# Mean nearest-neighbour distance and surface energy computed for films that contain nitrogen

The following table gives calculated values of mean nearest-neighbour distance and surface energy for 10 films that contain nitrogen. All calculations used PET-OMat-S and were run in UPET.

```json
[
  {"crystal": "Ga2AsN(11-20)", "crystal structure": "P3m1", "film": "7.1 Å", "mean nearest-neighbour distance (Å)": 2.051, "surface energy (J/m²)": 0.0},
  {"crystal": "GaInSbN(11-20)", "crystal structure": "R3m", "film": "9.7 Å", "mean nearest-neighbour distance (Å)": 2.175, "surface energy (J/m²)": 0.2},
  {"crystal": "Hf2W2N5(010)", "crystal structure": "C2/m", "film": "8.5 Å", "mean nearest-neighbour distance (Å)": 2.072, "surface energy (J/m²)": 1.1},
  {"crystal": "ZrN(001)", "crystal structure": "rock salt", "film": "11.4 Å", "mean nearest-neighbour distance (Å)": 2.257, "surface energy (J/m²)": 1.2},
  {"crystal": "AlBN2(010)", "crystal structure": "Cm", "film": "5.4 Å", "mean nearest-neighbour distance (Å)": 1.567, "surface energy (J/m²)": 1.5},
  {"crystal": "CrMo3N4(10-10)", "crystal structure": "P-3m1", "film": "12.3 Å", "mean nearest-neighbour distance (Å)": 2.092, "surface energy (J/m²)": 1.7},
  {"crystal": "CrMoN2(10-10)", "crystal structure": "P6_3/mmc", "film": "12.0 Å", "mean nearest-neighbour distance (Å)": 2.034, "surface energy (J/m²)": 1.8},
  {"crystal": "Ti4CN(100)", "crystal structure": "I-4m2", "film": "6.2 Å", "mean nearest-neighbour distance (Å)": 2.055, "surface energy (J/m²)": 1.8},
  {"crystal": "HfNbN2(11-20)", "crystal structure": "P-3m1", "film": "6.0 Å", "mean nearest-neighbour distance (Å)": 2.106, "surface energy (J/m²)": 2.0},
  {"crystal": "Re2N(10-10)", "crystal structure": "P6_3/mmc", "film": "7.4 Å", "mean nearest-neighbour distance (Å)": 2.142, "surface energy (J/m²)": 2.7}
]
```

The mean nearest-neighbour distance ranges from 1.567 Å for AlBN2(010) to 2.257 Å for ZrN(001). Plotting the surface energy against the mean nearest-neighbour distance for these entries gives no recognizable trend. Compare Ga2AsN(11-20) and Ti4CN(100). Their mean nearest-neighbour distances are close (2.051 Å and 2.055 Å), while their surface energies are not (0.0 J/m² and 1.8 J/m²).